We calculated the minimum direct gap and electron affinity of 15 films with (11-20) faces with PBE+D3(BJ) in CP2K and list the results below. Before these calculations, the geometries were relaxed with PBE.

```
crystal,crystal structure,film,minimum direct gap (eV),electron affinity (eV)
KBrO3(11-20),R3m,9.1 Å,4.18,2.5
GaInAsN(11-20),R3m,3.7 Å,1.50,3.9
BaMgC2O6(11-20),R-3m,10.2 Å,3.89,2.6
MgZn2O3(11-20),P3m1,6.5 Å,1.80,4.0
GaInSbAs(11-20),R3m,6.6 Å,0.47,4.5
In4CdAs4S(11-20),R3m,6.5 Å,0.87,4.3
GeSn4C3(11-20),R3m,3.8 Å,0.64,4.3
MgCdS2(11-20),P3m1,6.2 Å,2.56,3.7
Al3Ga2SbAs4(11-20),R3m,8.3 Å,1.38,4.0
In2AsP(11-20),R3m,4.3 Å,1.71,3.6
AlBN2(11-20),–,"9 Å, N at the surface",2.64,2.6
Al4GaAs5(11-20),R3m,8.1 Å,1.49,4.2
SnC(11-20),wurtzite,"7.2 Å, H-capped",2.92,2.0
ZnCdO2(11-20),R3m,5.1 Å,1.11,4.6
Ga3SbAs2(11-20),P3m1,6.3 Å,0.55,4.5
```

Ordered by minimum direct gap, the crystals fall roughly into the reverse order of electron affinity. Compared with GeSn4C3(11-20), ZnCdO2(11-20) has a larger minimum direct gap (1.11 eV against 0.64 eV) but a larger electron affinity (4.6 eV against 4.3 eV), contrary to the trend. The 3 crystals that contain carbon have a mean electron affinity of 3.0 eV, the others one of 3.9 eV.